Distance to the site's neighbours, density of states near the Fermi level and change in volume per atom for a set of point defects in crystals that contain germanium

Below you will find 7 point defects in crystals that contain germanium with their distance to the site's neighbours, density of states near the Fermi level and change in volume per atom, all of them computed with r2SCAN in the unnamed plane-wave code.

| crystal | crystal structure | defect | mean distance to neighbours (Å) | DOS within 0.4 eV of the Fermi level (states/eV per atom) | change in volume (%) |
|---|---|---|---|---|---|
| SnGeSiC | Pm | 16.7% B | 2.1218 | 0.08 | 1.03 |
| Si2Ge3Sn5 | R3m | 6.67% Al | 2.5319 | 0.11 | -1.59 |
| Si2Ge5Sn | P3m1 | Tl-doped, cell of 32 atoms | 2.5971 | 0.07 | -0.14 |
| WSiGe | Cmmm | 25% Sn | 2.7357 | 0.16 | 4.17 |
| RhGe | P2_13 | Sb-doped, cell of 32 atoms | 2.9121 | 0.26 | 2.12 |
| Ge2Sn3 | R-3m | Bi-doped, cell of 30 atoms | 2.9068 | 0.18 | 2.31 |
| Si3Ge2Sn2C3 | R3m | 25% In | 2.5630 | 0.10 | 1.96 |

The density of states near the Fermi level ranges from 0.07 states/eV per atom for Tl-doped Si2Ge5Sn to 0.26 states/eV per atom for Sb-doped RhGe. There is a general tendency for the distance to the site's neighbours and the density of states near the Fermi level to rise together, though not in every case. Tl-doped Si2Ge5Sn and Si2Ge3Sn5 with 6.67% Al go against this. The distance to the site's neighbours of Tl-doped Si2Ge5Sn is larger (2.5971 Å against 2.5319 Å), but its density of states near the Fermi level is lower than that of Si2Ge3Sn5 with 6.67% Al (0.07 states/eV per atom against 0.11 states/eV per atom). Although Sb-doped RhGe and Bi-doped Ge2Sn3 are close in distance to the site's neighbours (2.9121 Å against 2.9068 Å), their densities of states near the Fermi level are well apart, at 0.26 states/eV per atom and 0.18 states/eV per atom.